The table below lists 6 films that contain lithium with their surface energy, electron affinity and net spin moment per atom, all of them calculated with PBE in Quantum ESPRESSO 7.5.

| crystal | crystal structure | film | surface energy (J/m²) | electron affinity (eV) | net moment per atom (μB) |
|---|---|---|---|---|---|
| Rb2LiFeF6(11-20) | P-3m1 | 12.1 Å | 0.216 | 4.7 | 0.50 |
| LiCoF4(010) | P2_1/c | 9.6 Å | 0.325 | 7.6 | 0.67 |
| LiCrSeS(11-20) | R3m | 7.2 Å | 0.746 | 4.6 | 0.75 |
| LiNiO2(100) | C2/m | 9.6 Å | 0.998 | 6.2 | 0.25 |
| LiLa2RuO6(010) | P2_1/c | 5.8 Å | 1.042 | 4.2 | 0.30 |
| Li2CrO3(001) | C2/c | 9.3 Å | 1.205 | 3.4 | 0.33 |

If you run down the column, LiCoF4(010) has the largest electron affinity at 7.6 eV, and Li2CrO3(001) has the smallest at 3.4 eV. If you sort by electron affinity, the surface energies tend to drop as you go, so a larger electron affinity mostly goes with a lower surface energy. An exception is LiCoF4(010): its electron affinity is larger than that of Rb2LiFeF6(11-20) (7.6 eV against 4.7 eV), yet its surface energy is higher (0.325 J/m² against 0.216 J/m²).